# Calculated density of states near the Fermi level, degree of spin polarisation near the Fermi level and maximum atomic spin moment of crystals that contain lanthanum

The table lists the density of states near the Fermi level, degree of spin polarisation near the Fermi level and maximum atomic spin moment of 14 crystals that contain lanthanum, calculated with r2SCAN in the unnamed plane-wave code. Values of the mean atomic mass were not calculated but follow from the composition stated in the formula.

| crystal | DOS within 0.2 eV of the Fermi level (states/eV per atom) | degree of spin polarisation (%) | max. spin moment of an atom (μB) | mean atomic mass (u) |
|---|---|---|---|---|
| La2TiMnS6 (Fm-3m) | 0.204 | 1.38 | 3.89 | 57.3 |
| SrLaFe2O5 (P4/mmm) | 0.229 | 61.52 | 3.71 | 46.5 |
| La2TiFeO6 (Fm-3m) | 0.237 | 99.79 | 3.58 | 47.8 |
| BaLaCo2O6 (P4/mmm) | 0.464 | 55.38 | 1.97 | 49.0 |
| LaCoO3 (R-3c) | 0.151 | 34.83 | 1.78 | 49.2 |
| KLaCr2O6 (P4/mmm) | 0.360 | 100.00 | 1.65 | 37.8 |
| La2NiSiO6 (P4/mmm) | 0.040 | 33.24 | 1.61 | 46.1 |
| LaTiPt2 (Heusler) | 0.988 | 51.87 | 1.38 | 144.2 |
| LaNiO3 (R-3c) | 0.115 | 99.99 | 0.98 | 49.1 |
| CaLaRu2O6 (Fm-3m) | 0.375 | 85.56 | 0.88 | 47.7 |
| LaVBN (P4/nmm) | 0.437 | 27.70 | 0.79 | 53.7 |
| LaTiAl2O6 (R32) | 0.271 | 100.00 | 0.77 | 33.7 |
| LaY2TiO6 (P3m1) | 0.226 | 100.00 | 0.71 | 46.1 |
| LaCoSi (P4/nmm) | 0.461 | 17.67 | 0.62 | 75.3 |

Averaged over the 10 crystals that contain oxygen, the degree of spin polarisation near the Fermi level is 77.03 %. Over the other crystals it is 24.66 %. In general, the mean atomic mass is lower where the degree of spin polarisation near the Fermi level is higher. Contrary to this tendency, the mean atomic mass of LaNiO3 (49.1 u) is higher than that of La2NiSiO6 (46.1 u), even though the degree of spin polarisation near the Fermi level of LaNiO3 (99.99 %) is higher than that of La2NiSiO6 (33.24 %).